Below are the calculated density and band gap of 10 crystals that contain zinc. All values come from PBEsol calculations in Quantum ESPRESSO.

```
crystal             structure  density (g/cm³)  band gap (eV)
ZnAl2S4                spinel              3.3          2.359
ZnBeSe2                   R3m              4.9          2.232
Zn5HgS6                    Pm              5.0          1.260
CsZnH3       cubic perovskite              5.1          0.000
Zn2CdO3                    R3              6.1          0.156
TiZn                CsCl type              6.3          0.000
TaZnSbO6                F-43m              6.5          0.000
ZnHg7Te5Se3               R3m              7.7          0.000
Zn9Cd                    Amm2              7.9          0.000
LiZnPtSn                F-43m             10.3          0.000
```

Among these crystals, the density is highest for LiZnPtSn, at 10.3 g/cm³, and lowest for ZnAl2S4, at 3.3 g/cm³. The density and the band gap tend to run in opposite directions: a higher density usually comes with a smaller band gap. Zn2CdO3 and CsZnH3 run against this tendency. The density is 6.1 g/cm³ for Zn2CdO3 and 5.1 g/cm³ for CsZnH3, but the band gap of Zn2CdO3, 0.156 eV, is larger than that of CsZnH3, 0.000 eV.

With PBEsol, calculated band gaps tend to fall below the measured values.